I ran r2SCAN calculations in VASP 6.6.1 for 14 crystals with the half-Heusler structure, and the table gives the resulting density and mean nearest-neighbour distance. The mean atomic mass was derived from the formula rather than from the runs.

```
crystal,density (g/cm³),mean nearest-neighbour distance (Å),mean atomic mass (u)
CaHF,2.5,2.35,20.03
LiMgAs,3.0,2.67,35.39
TiNF,4.6,2.12,26.96
AlCuGe,5.4,2.53,54.39
GaCuSi,5.7,2.49,53.78
ZrSeO,5.8,2.58,62.06
VNiSb,7.6,2.54,77.13
CePdSn,8.1,2.90,121.75
AlGaAu,8.9,2.61,97.89
VIrSi,9.6,2.48,90.42
InAgAu,10.5,2.78,139.89
NbRhPb,10.9,2.71,134.34
LuPdBi,11.3,2.86,163.46
NbTlPt,13.1,2.72,164.12
```

Of all the crystals in the table, CePdSn came out with the largest mean nearest-neighbour distance, 2.90 Å, while TiNF came out with the smallest mean nearest-neighbour distance, 2.12 Å. There was a general tendency for a larger mean nearest-neighbour distance to go with a higher mean atomic mass. This did not hold for LiMgAs compared with VIrSi. With a larger mean nearest-neighbour distance of 2.67 Å against 2.48 Å, LiMgAs still had a lower mean atomic mass, 35.39 u against 90.42 u.